The following table holds calculated gap between filled and empty levels, defect formation energy and outward shift of the neighbours for 9 point defects in crystals that contain selenium. The calculations used PBEsol and were run in the unnamed code.

| crystal | crystal structure | defect | gap between filled and empty levels (eV) | defect formation energy (eV) | mean outward shift of neighbours (Å) |
|---|---|---|---|---|---|
| TaCu3Se4 | P-43m | Se vacancy, cell of 31 atoms | 1.29 | 3.87 | -0.215 |
| Zn6Se5S | P3m1 | Se vacancy (site 2 of 5), cell of 35 atoms | 1.41 | 3.55 | -0.419 |
| Mg2Zn4Te5Se | P3m1 | Te vacancy (site 4 of 5), cell of 35 atoms | 0.88 | 3.11 | -0.126 |
| Zn5CdTeSe5 | Cm | Zn vacancy (site 3 of 5), cell of 35 atoms | 0.00 | 2.97 | -0.124 |
| ZnHgSeS | P3m1 | Zn vacancy (next to 3 S and 1 Se), cell of 31 atoms | 0.00 | 2.93 | -0.009 |
| Mg2SnPbSe4 | Pmm2 | Se vacancy (site 1 of 4), cell of 31 atoms | 0.32 | 2.79 | -0.013 |
| GaCuHg2Se4 | I-42m | Cu vacancy, cell of 31 atoms | 0.00 | 0.57 | -0.112 |
| Bi5SbTe8Se | – | Se-on-Te antisite (site 2 of 8), sheet, cell of 30 atoms | 0.68 | -0.13 | -0.042 |
| Cd2TeSe | Cm | Se-on-Te antisite (site 1 of 3), cell of 24 atoms | 0.28 | -0.34 | -0.124 |

With -0.009 Å, the Zn vacancy in ZnHgSeS has the largest outward shift of the neighbours of all, while the outward shift of the neighbours of the Se vacancy in Zn6Se5S, -0.419 Å, is the smallest in the table. The gap between filled and empty levels and the outward shift of the neighbours mostly move in opposite directions: crystals with a larger gap between filled and empty levels usually show a smaller outward shift of the neighbours. The Se vacancy in Mg2SnPbSe4 and the Zn vacancy in Zn5CdTeSe5 go against this tendency: the Se vacancy in Mg2SnPbSe4 has the larger gap between filled and empty levels of the two (0.32 eV against 0.00 eV), yet its outward shift of the neighbours, -0.013 Å, is larger than that of the Zn vacancy in Zn5CdTeSe5, -0.124 Å. The comparison of the Se-on-Te antisite in Bi5SbTe8Se with the Se-on-Te antisite in Cd2TeSe gives one more exception. The gap between filled and empty levels is larger for the Se-on-Te antisite in Bi5SbTe8Se (0.68 eV) than for the Se-on-Te antisite in Cd2TeSe (0.28 eV), whereas the Se-on-Te antisite in Bi5SbTe8Se's outward shift of the neighbours of -0.042 Å is larger than the -0.124 Å found for the Se-on-Te antisite in Cd2TeSe. Energies of the neutral defects are referred to the pure elements, with which the atoms are exchanged.